# Computed band gap and ionisation energy of selected sheets that contain selenium

Below are the band gap and ionisation energy of 12 sheets that contain selenium. The values are results of PBE calculations carried out with VASP. The crystal structures had been relaxed with PBE+D3(BJ) before these calculations.

| crystal | form | band gap (eV) | ionisation energy (eV) |
|---|---|---|---|
| BiSbTe2Se | 3 layers | 0.376 | 4.899 |
| As2Se3 | 2 layers | 0.731 | 5.125 |
| GaInSe2 | 4 layers | 0.890 | 5.289 |
| TiPtSnSe6 | 2 layers | 0.468 | 5.338 |
| ZrHfSe4 | 2 layers | 0.308 | 5.456 |
| Bi2Se3 | 3 layers | 0.392 | 5.501 |
| PtSnSe4 | 2 layers | 0.973 | 5.509 |
| In2SeS | 2 layers | 1.262 | 5.751 |
| ZrSeS | 4 layers | 0.147 | 5.935 |
| TiSe2 | turned 180°, Se over Se | 0.323 | 5.946 |
| Ga3Se2S | single layer | 2.151 | 5.954 |
| Sn3Se2S4 | 2 layers | 0.874 | 6.090 |

- Of all crystals in the table, Sn3Se2S4 has the highest ionisation energy, at 6.090 eV. BiSbTe2Se has the lowest, at 4.899 eV.
- Comparing the band gap with the ionisation energy for these crystals gives no clear relation.
- Of the crystals in the table, 4 contain sulfur. Their mean ionisation energy is 5.933 eV, while that of the others is 5.383 eV.